# Results for films with (11-20) faces: electron affinity and minimum direct gap

The table lists electron affinity and minimum direct gap for 8 films with (11-20) faces. All values were calculated with BLYP in SIESTA 5.4.2. Before these calculations, all structures had been relaxed with PBE.

```
crystal,crystal structure,film,electron affinity (eV),minimum direct gap (eV)
Si3Ge(11-20),R3m,"7.8 Å, H-capped",3.08,1.4
Na3I2Cl(11-20),P-3m1,8.8 Å,1.83,3.5
CdPbSeS(11-20),R3m,6.3 Å,3.42,1.6
Y2Ni2BiSb(11-20),R3m,4.5 Å,2.42,0.5
Pb4TeSeS2(11-20),R3m,11.0 Å,3.44,1.0
Li2NbBiO6(11-20),R-3,7.9 Å,5.93,0.9
YAlO3(11-20),R-3c,5.3 Å,1.82,4.1
ZnGeN2(11-20),R3m,9.7 Å,4.75,0.3
```

The electron affinity ranges from 1.82 eV for YAlO3(11-20) to 5.93 eV for Li2NbBiO6(11-20). In most cases, the crystal with the larger minimum direct gap has the smaller electron affinity. The tendency does not hold for CdPbSeS(11-20) and Y2Ni2BiSb(11-20). Here CdPbSeS(11-20) has the larger minimum direct gap, 1.6 eV against 0.5 eV, but a larger electron affinity, 3.42 eV against 2.42 eV.